Computed lattice parameter a, density and maximum zone-centre phonon frequency without LO shift, crystals with the zinc-blende structure

I used UPET 0.3.1 with PET-MAD-S 1.6+D3(BJ) to calculate the lattice parameter a, density and maximum zone-centre phonon frequency without LO shift of the 9 crystals with the zinc-blende structure in this table. The mean atomic mass needs no calculation beyond the formula itself.

\begin{tabular}{lrrrr}
\hline
crystal & a (Å) & density (g/cm³) & mean atomic mass (u) & max. phonon at Γ, no LO shift (cm⁻¹) \\
\hline
BP & 4.52 & 3.0 & 21 & 813.85 \\
ZnO & 4.54 & 5.8 & 41 & 397.23 \\
ScN & 4.85 & 3.4 & 29 & 504.95 \\
AlP & 5.45 & 2.4 & 29 & 441.20 \\
InP & 5.88 & 4.8 & 73 & 297.30 \\
ScP & 5.89 & 2.5 & 38 & 330.22 \\
SiSn & 6.00 & 4.5 & 73 & 342.56 \\
ScAs & 6.04 & 3.6 & 60 & 256.34 \\
InAs & 6.07 & 5.6 & 95 & 210.87 \\
\hline
\end{tabular}

The density ranges from 2.4 g/cm³ for AlP to 5.8 g/cm³ for ZnO. As a rule in this table, a higher mean atomic mass goes together with a higher density. I note SiSn against ZnO as an exception: the mean atomic mass is 73 u vs. 41 u, so the mean atomic mass of SiSn is higher, while its density, 4.5 g/cm³, is lower than the 5.8 g/cm³ I get for ZnO. Density is mean atomic mass divided by volume per atom. For SiSn the mean atomic mass is higher than for ZnO, but the volume per atom is larger still, 27.0 Å³ against 11.7 Å³. This outweighs the mass, so SiSn comes out less dense. Replacing one element by the next in its group gives ScN 3.4 g/cm³, ScP 2.5 g/cm³, ScAs 3.6 g/cm³, so the density does not move steadily either way. I split the table: the 4 crystals that contain phosphorus average 3.2 g/cm³ in density, the remaining ones 4.6 g/cm³.